Using r2SCAN in GPAW, the elastic constant C44, Young's modulus, elastic constant C33 and band gap were calculated for 8 crystals of three elements, and these values make up the table below.

| crystal | C44 (GPa) | Young's modulus (GPa) | C33 (GPa) | band gap (eV) |
|---|---|---|---|---|
| NaCuAs (P6_3/mmc) | 14.22 | 55.5 | 40.23 | 0.0 |
| BaCd2As2 (P-3m1) | 26.18 | 74.7 | 87.86 | 0.7 |
| HgCdTe2 (P6_3mc) | 11.68 | 37.5 | 68.46 | 0.3 |
| GeSnTe2 (P4/mmm) | 22.15 | 82.3 | 141.12 | 0.0 |
| Mg4AsCl5 (P-62m) | 17.80 | 31.7 | 93.42 | 3.2 |
| K2IBr (P4/mmm) | 4.43 | 19.3 | 34.95 | 4.7 |
| In3SbP2 (P3m1) | 24.99 | 73.8 | 113.39 | 0.0 |
| AlInP2 (P3m1) | 33.51 | 104.5 | 163.85 | 1.8 |

The elastic constant C33 ranges from 34.95 GPa for K2IBr, which has the lowest elastic constant C33, up to 163.85 GPa for AlInP2, which has the highest elastic constant C33. In most cases, the crystals with a higher elastic constant C44 are also the ones whose elastic constant C33 is higher, so the two properties tend to rise together. Not all crystals fit this pattern, as the case of BaCd2As2 and GeSnTe2 shows: the elastic constant C44 of BaCd2As2 is higher (26.18 GPa against 22.15 GPa), while its elastic constant C33 is lower (87.86 GPa against 141.12 GPa).